### A look at mean nearest-neighbour distance, density and formation energy across crystals of three elements

Here are 14 crystals of three elements, and for each one we've got the mean nearest-neighbour distance, density and formation energy, computed with r2SCAN using GPAW 26.7.0.

| crystal | structure | mean nearest-neighbour distance (Å) | density (g/cm³) | formation energy (eV/atom) |
|---|---|---|---|---|
| V10Si3Ge3 | P-62m | 2.446 | 6.21 | −0.46 |
| TiWSi2 | Pmm2 | 2.607 | 8.19 | −0.26 |
| TaCoSi | half-Heusler | 2.425 | 10.14 | −0.62 |
| AgBiTe2 | P4/mmm | 3.098 | 7.98 | −0.07 |
| Al4SbP3 | Amm2 | 2.411 | 2.96 | −0.57 |
| InBP2 | P-4m2 | 2.182 | 4.36 | −0.03 |
| TaAlS4 | I4_1md | 2.365 | 4.67 | −1.03 |
| Na3NbS4 | I-43m | 2.524 | 2.64 | −1.32 |
| CdSnAs2 | I-42d | 2.631 | 5.59 | −0.21 |
| ZrTiN2 | R-3m | 2.189 | 6.43 | −1.89 |
| TiTa3C4 | Pm-3m | 2.217 | 12.16 | −0.86 |
| GeSn2Pb3 | Cm | 2.767 | 7.17 | 0.13 |
| TaCu3Se4 | P-43m | 2.447 | 6.23 | −0.60 |
| Ge5SnN8 | R-3m | 1.943 | 6.74 | 0.02 |

GeSn2Pb3 has the highest formation energy here, 0.13 eV/atom. At the other end is ZrTiN2, with −1.89 eV/atom. Between mean nearest-neighbour distance and formation energy there's no clear relation in this table.

The 3 crystals that contain tin have a mean formation energy of −0.02 eV/atom, the rest −0.70 eV/atom. If you only looked at mean nearest-neighbour distance, you'd call InBP2 (2.182 Å) and TiTa3C4 (2.217 Å) alike. Their formation energy of −0.03 eV/atom and −0.86 eV/atom says otherwise.